Calculated density, Debye temperature and shear modulus of crystals of three elements

This entry gives the calculated density, Debye temperature and shear modulus for 9 crystals of three elements, obtained with PET-OMAD-S in UPET.

```
crystal    structure  density (g/cm³)  elastic Debye temperature (K)  shear modulus (GPa)
Cs2BrCl         R-3m              3.6                            123                 6.15
Hg5Te4Se      I4/mmm             10.1                            144                16.52
Ga3CdPt2       Pn-3m             10.7                            158                16.34
RbInSe2         R-3m              5.3                            200                17.67
Ti5Pt3Si8         Pm              7.6                            340                46.32
MgSiGe           R3m              3.5                            381                33.91
Na2HF         P4/mmm              2.1                            497                26.86
AlGaCo2      Heusler              7.9                            497                88.87
MgHf2B6         R-3m              8.5                            721               187.59
```

The shear modulus and the Debye temperature mostly rise together: a higher shear modulus usually comes with a higher Debye temperature. Ti5Pt3Si8 runs against this trend. Its shear modulus is higher than that of Na2HF (46.32 GPa against 26.86 GPa), yet its Debye temperature is lower (340 K against 497 K). The table places MgHf2B6 at the top in Debye temperature with 721 K and Cs2BrCl at the bottom with 123 K.